Calculated electron affinity, ionisation energy and band gap of sheets that contain germanium

We calculated the electron affinity, ionisation energy and band gap of 7 sheets that contain germanium. The calculations used PBEsol and were run in ABINIT.

```
crystal  electron affinity (eV)  ionisation energy (eV)  band gap (eV)
GeS2                       4.17                     5.6          1.401
GeBr2                      4.16                     6.4          2.219
GeSnSe4                    5.51                     5.7          0.208
GeCl2                      4.35                     6.9          2.510
GeI2                       3.74                     5.8          2.029
GeSnS4                     5.54                     6.5          0.932
GeSnO4                     5.50                     8.5          2.958
```

In general, a higher ionisation energy goes with a larger band gap. Compare GeSnS4 with GeI2. The ionisation energy is 6.5 eV for GeSnS4 and 5.8 eV for GeI2. The band gap is 0.932 eV for GeSnS4 and 2.029 eV for GeI2, so it is smaller for the crystal with the higher ionisation energy. The largest band gap belongs to GeSnO4, at 2.958 eV. The smallest belongs to GeSnSe4, at 0.208 eV.